This file covers 20 point defects in crystals that contain silver. Their distance to the site's neighbours, change in volume per atom and density of states near the Fermi level are results of calculations with PBE in VASP 6.6.1, not measured values.

| crystal | crystal structure | defect | mean distance to neighbours (Å) | change in volume (%) | DOS within 0.4 eV of the Fermi level (states/eV per atom) |
|---|---|---|---|---|---|
| ZnAg2 | I4/mmm | In-doped, cell of 27 atoms | 2.91 | 2.0 | 0.28 |
| AgAu | R-3m | 12.5% Cd | 2.95 | 0.8 | 0.30 |
| Al5Cu2Ag5 | P3m1 | 20% Pb | 3.40 | 9.9 | 0.37 |
| LiAg | R-3m | In-doped, cell of 32 atoms | 2.91 | 1.4 | 0.33 |
| Ni3Ag3Sn2 | P-4m2 | 16.7% Fe | 2.71 | 0.6 | 0.59 |
| SrAg5 | P6/mmm | 25% K | 3.60 | 0.4 | 0.34 |
| SrAg2Si2 | I4/mmm | Ge-doped, cell of 25 atoms | 2.41 | 0.7 | 0.31 |
| In3Ag5 | P-3m1 | Pb-doped, cell of 32 atoms | 3.08 | 1.7 | 0.36 |
| Ta2Ag2Te3S3 | Amm2 | 16.7% As | 2.71 | 0.4 | 0.26 |
| CuAg2Sn | Pmm2 | 12.5% Au | 2.95 | 0.1 | 0.27 |
| InAg5Sn2 | Pmm2 | 25% Ga | 2.98 | -2.2 | 0.31 |
| Mg2AgPd | Cmmm | Hg-doped, +1.2% biaxial strain in the (110) plane, cell of 32 atoms | 3.10 | 0.3 | 0.35 |
| AlAg | WC type | 5.56% Pd | 2.84 | -0.9 | 0.27 |
| Co2Ag | CdI2 type | 5.56% Au | 2.74 | 2.1 | 0.91 |
| MgAg3 | Cmmm | Zn-doped, cell of 32 atoms | 2.92 | -0.8 | 0.28 |
| AlNiAg | I4mm | Co-doped, cell of 27 atoms | 2.41 | -0.1 | 0.43 |
| In2Ag | I4/mcm | 25% Cd | 3.40 | -1.6 | 0.40 |
| Ag | fcc | 3.7% Au | 2.94 | 0.3 | 0.31 |
| Ag3Sb | Pmm2 | 4.17% Cd | 3.09 | 0.8 | 0.31 |
| Li2AgP | P6_3/mmc | 6.25% Cd | 2.95 | 1.7 | 0.10 |

Of the crystals listed, Co2Ag with 5.56% Au has the highest density of states near the Fermi level (0.91 states/eV per atom) and Li2AgP with 6.25% Cd the lowest (0.10 states/eV per atom). The density of states near the Fermi level does not follow the change in volume per atom in any evident way within this set.